# Computed distance to the site's neighbours and maximum gap near the Fermi level for indium-doped crystals

This memo covers 11 indium-doped crystals. Their distance to the site's neighbours and maximum gap near the Fermi level come from PBE calculations run in VASP and are given in the table that follows.

| crystal | crystal structure | defect | mean distance to neighbours (Å) | max. gap near the Fermi level (eV) |
|---|---|---|---|---|
| Ge2SnTeSe2 | P3m1 | In-doped, cell of 24 atoms | 2.9385 | 0.202 |
| Zn2TeSe | R3m | In-doped, cell of 28 atoms | 2.7810 | 0.426 |
| Si2GeN4 | Imma | In-doped, cell of 28 atoms | 2.1360 | 1.392 |
| GaAlP2 | Pmc2_1 | In-doped, cell of 32 atoms | 2.5356 | 1.498 |
| ZnS | wurtzite | In-doped, cell of 36 atoms | 2.6236 | 1.641 |
| CdAl2O4 | spinel | In-doped, cell of 28 atoms | 2.1170 | 2.298 |
| HfSnO4 | Pmn2_1 | In-doped, cell of 24 atoms | 2.1737 | 2.334 |
| Ba2ZrSnO6 | Fm-3m | In-doped, cell of 40 atoms | 2.1665 | 2.917 |
| CaCdF4 | R-3m | In-doped, cell of 24 atoms | 2.3516 | 3.358 |
| SiGeO4 | I-4 | In-doped, +2.25% biaxial strain in the (001) plane, cell of 24 atoms | 2.0355 | 3.726 |
| HfGeO4 | I4_1/a | In-doped, cell of 24 atoms | 2.0516 | 3.737 |

The largest maximum gap near the Fermi level in the table belongs to In-doped HfGeO4, and the smallest maximum gap near the Fermi level belongs to In-doped Ge2SnTeSe2. Sorting by distance to the site's neighbours and by maximum gap near the Fermi level gives broadly opposite orders, since crystals with a larger distance to the site's neighbours tend to have a smaller maximum gap near the Fermi level. When In-doped CaCdF4 and In-doped Si2GeN4 are compared, the tendency is reversed: In-doped CaCdF4 has the larger distance to the site's neighbours, 2.3516 Å against 2.1360 Å, yet its maximum gap near the Fermi level is larger, 3.358 eV against 1.392 eV.